We ran LDA in Quantum ESPRESSO 7.5 on 14 crystals of two elements. What came out is the mean nearest-neighbour distance and density you see in the table. Don't count the mean atomic mass as a result. It comes from the formula alone.

| crystal | mean nearest-neighbour distance (Å) | mean atomic mass (u) | density (g/cm³) |
|---|---|---|---|
| GaIr (CsCl type) | 2.596 | 131.0 | 16.15 |
| TaAs (I4_1md) | 2.580 | 127.9 | 12.68 |
| TiW (Fd-3m) | 2.707 | 115.9 | 12.60 |
| WO2 (fluorite) | 2.103 | 71.9 | 12.51 |
| WGe2 (I4/mmm) | 2.656 | 109.7 | 12.46 |
| InRh (CsCl type) | 2.735 | 108.9 | 11.48 |
| HfO2 (P4_2/nmc) | 2.059 | 70.2 | 11.00 |
| Zr3Au (Pm-3n) | 2.781 | 117.7 | 9.92 |
| RhSb3 (Im-3) | 2.591 | 117.0 | 8.02 |
| ZrZn2 (cubic Laves) | 2.687 | 74.0 | 7.95 |
| CaTe (rock salt) | 3.104 | 83.8 | 4.65 |
| LiI (rock salt) | 2.902 | 66.9 | 4.55 |
| AlN (P4_2/mnm) | 1.855 | 20.5 | 3.19 |
| Si7Ge (R3m) | 2.341 | 33.7 | 2.80 |

For the density, the two ends are GaIr at 16.15 g/cm³ and Si7Ge at 2.80 g/cm³. Now compare the mean atomic mass with the density. A higher mean atomic mass mostly comes with a higher density. But look at RhSb3 and WO2. RhSb3 has the higher mean atomic mass, 117.0 u against 71.9 u. Yet its density is lower: 8.02 g/cm³ against 12.51 g/cm³. Look at the volume per atom. For RhSb3 it is 24.2 Å³. For WO2 it is 9.6 Å³. Density is mean atomic mass over volume per atom. So RhSb3 ends up less dense, even with the heavier atoms. Split the table. The 3 crystals that contain tungsten have a mean density of 12.52 g/cm³. The others have 8.40 g/cm³.